With the chgnet package, the maximum zone-centre phonon frequency without LO shift, longitudinal speed of sound, transverse speed of sound and Poisson's ratio were computed at the CHGNet 0.3.0 level for 12 crystals that contain zinc, which are collected in the following table.

\begin{tabular}{lrrrr}
\hline
crystal & max. phonon at Γ, no LO shift (cm⁻¹) & longitudinal speed of sound (km/s) & transverse speed of sound (km/s) & Poisson's ratio \\
\hline
ZnAg3 (Cu3Au type) & 156.16 & 3.4 & 1.27 & 0.4205 \\
ZnPt3 (Cu3Au type) & 142.09 & 3.7 & 1.27 & 0.4341 \\
Zn2SeS (P-4m2) & 249.93 & 3.7 & 2.06 & 0.2820 \\
ZnS (zinc blende) & 227.78 & 4.4 & 1.98 & 0.3717 \\
ZnCdW2O8 (P2) & 826.79 & 4.4 & 1.86 & 0.3906 \\
ZnTeO4 (P2/c) & 660.30 & 4.9 & 2.39 & 0.3418 \\
MgZnCd2O4 (R3m) & 524.14 & 4.9 & 2.14 & 0.3813 \\
ZnS (rock salt) & 40.93 & 5.1 & 2.50 & 0.3450 \\
MgZnMo2O8 (P2) & 789.30 & 5.3 & 2.25 & 0.3914 \\
MgZnTe2O8 (P2) & 696.40 & 5.4 & 2.85 & 0.3095 \\
LiZnN (half-Heusler) & 356.57 & 6.0 & 2.72 & 0.3706 \\
Y2ZnNiO6 (R-3) & 700.64 & 6.1 & 2.76 & 0.3692 \\
\hline
\end{tabular}

The Poisson's ratio and the transverse speed of sound largely run in opposite directions: the higher the transverse speed of sound, the lower the Poisson's ratio in most cases. Against this tendency, the Poisson's ratio of LiZnN (0.3706) is higher than that of Zn2SeS (0.2820), even though the transverse speed of sound of LiZnN (2.72 km/s) is higher than that of Zn2SeS (2.06 km/s). Of all entries, ZnPt3 has the highest Poisson's ratio, at 0.4341, and Zn2SeS the lowest, at 0.2820.